### Calculated values of distance to the site's neighbours, change in volume per atom and maximum gap near the Fermi level for point defects in crystals that contain silicon

For 9 point defects in crystals that contain silicon, the distance to the site's neighbours, change in volume per atom and maximum gap near the Fermi level were calculated with r2SCAN, using VASP. The results are collected in the following table.

<table>
<tr><th>crystal</th><th>crystal structure</th><th>defect</th><th>mean distance to neighbours (Å)</th><th>change in volume (%)</th><th>max. gap near the Fermi level (eV)</th></tr>
<tr><td>Si4SnC5</td><td>R3m</td><td>6.25% P</td><td>1.8727</td><td>-0.32</td><td>0.8</td></tr>
<tr><td>Si3N4</td><td>Fd-3m</td><td>12.5% C</td><td>1.8966</td><td>2.32</td><td>2.5</td></tr>
<tr><td>Si9Ge</td><td>I-4</td><td>B-doped, cell of 30 atoms</td><td>2.0669</td><td>-3.01</td><td>0.7</td></tr>
<tr><td>HfSiO4</td><td>Cmmm</td><td>Sc-doped, cell of 24 atoms</td><td>2.0762</td><td>-0.09</td><td>2.7</td></tr>
<tr><td>ZnSiO3</td><td>R-3</td><td>In-doped, cell of 40 atoms</td><td>2.1054</td><td>3.80</td><td>3.9</td></tr>
<tr><td>Sc2Si2O7</td><td>C2/m</td><td>La-doped, cell of 33 atoms</td><td>2.4584</td><td>2.82</td><td>5.1</td></tr>
<tr><td>BaSi2</td><td>Pnma</td><td>Pt-doped, cell of 24 atoms</td><td>2.5035</td><td>-0.92</td><td>0.5</td></tr>
<tr><td>NaSi2N3</td><td>Cmc2_1</td><td>25% Cd</td><td>2.6119</td><td>1.75</td><td>2.5</td></tr>
<tr><td>Ca3SiO</td><td>Imma</td><td>Bi-doped, cell of 40 atoms</td><td>3.4240</td><td>0.82</td><td>0.3</td></tr>
</table>

Where the change in volume per atom was larger, the maximum gap near the Fermi level was mostly larger too. This did not hold for Bi-doped Ca3SiO and Si4SnC5 with 6.25% P. The change in volume per atom of Bi-doped Ca3SiO was larger (0.82 % against -0.32 %), while its maximum gap near the Fermi level was smaller (0.3 eV against 0.8 eV). The change in volume per atom ranged from -3.01 % for B-doped Si9Ge to 3.80 % for In-doped ZnSiO3.